Here 13 crystals that contain antimony are listed with mean nearest-neighbour distance and Poisson's ratio. These values were calculated in SevenNet with SevenNet-0.

| crystal | mean nearest-neighbour distance (Å) | Poisson's ratio |
|---|---|---|
| AlIn3Au2Sb6 (C222) | 2.756 | 0.42 |
| Al2Ga3Sb4As (Cm) | 2.617 | 0.33 |
| Ti6GaBSb (P-6) | 2.550 | 0.36 |
| PbSb2O6 (P-31m) | 2.088 | 0.30 |
| Al6SbAsP4 (Cm) | 2.402 | 0.32 |
| ScFeBiSbO6 (R3) | 2.050 | 0.25 |
| InNi2Sb (Pmn2_1) | 2.588 | 0.42 |
| Al3SbAsP (Cm) | 2.446 | 0.32 |
| Mg2Sb (antifluorite) | 2.980 | 0.37 |
| Al2Ga2Sb3P (Pm) | 2.532 | 0.33 |
| PdSb3 (Im-3) | 2.705 | 0.41 |
| InCu2Sb (P-6m2) | 2.626 | 0.40 |
| Al2SbP (P-4m2) | 2.468 | 0.34 |

Of the crystals in the table, Mg2Sb has the largest mean nearest-neighbour distance, at 2.980 Å. The smallest mean nearest-neighbour distance belongs to ScFeBiSbO6, at 2.050 Å. The mean nearest-neighbour distance and the Poisson's ratio tend to rise together in this table. One exception is Mg2Sb. Its mean nearest-neighbour distance of 2.980 Å exceeds the 2.588 Å of InNi2Sb. Its Poisson's ratio, 0.37, is nevertheless lower than the 0.42 of InNi2Sb. For Al2Ga3Sb4As the mean nearest-neighbour distance is 2.617 Å, close to the 2.588 Å of InNi2Sb. The Poisson's ratio of Al2Ga3Sb4As, 0.33, differs clearly from the 0.42 of InNi2Sb.